Here we give the maximum shift of a host atom, gap between filled and empty levels and defect formation energy for 9 point defects in crystals that contain molybdenum. These are calculated values, obtained with PBEsol in GPAW.

| crystal | crystal structure | defect | max. shift of a host atom (Å) | gap between filled and empty levels (eV) | defect formation energy (eV) |
|---|---|---|---|---|---|
| MoTe2 | – | Te-on-Mo antisite, sheet, cell of 36 atoms | 0.491 | 0.100 | 3.2 |
| MoSe2 | – | Se vacancy, sheet, cell of 35 atoms | 0.103 | 1.061 | 2.8 |
| W2MoSi6 | C222 | Mo vacancy, cell of 35 atoms | 0.118 | 0.000 | 2.8 |
| Cr2MoSi6 | C222 | Cr-on-Mo antisite, cell of 36 atoms | 0.048 | 0.204 | 0.2 |
| WMo2S6 | – | W-on-Mo antisite, sheet, cell of 36 atoms | 0.005 | 1.737 | 0.2 |
| MoSi2 | P6_222 | Mo vacancy, cell of 26 atoms | 0.116 | 0.000 | 3.2 |
| WMo2Se6 | – | Mo vacancy (site 1 of 2), sheet, cell of 26 atoms | 0.204 | 0.000 | 5.9 |
| WMoO6 | P4mm | Mo vacancy, cell of 31 atoms | 0.867 | 0.000 | 16.6 |
| Mo3Se2S4 | – | S-on-Se antisite (site 2 of 2), sheet, cell of 27 atoms | 0.039 | 1.702 | -0.4 |

For the other crystals the mean gap between filled and empty levels is 0.767 eV, whereas the 3 crystals that contain silicon average 0.068 eV. On the whole, the larger the gap between filled and empty levels, the smaller the maximum shift of a host atom. The trend has exceptions. The Te-on-Mo antisite in MoTe2 has a larger gap between filled and empty levels than the Mo vacancy in MoSi2 (0.100 eV against 0.000 eV), yet its maximum shift of a host atom, 0.491 Å, is larger than that of the Mo vacancy in MoSi2, 0.116 Å. All defects considered here are neutral. Their energies refer to exchanging atoms with the pure elements.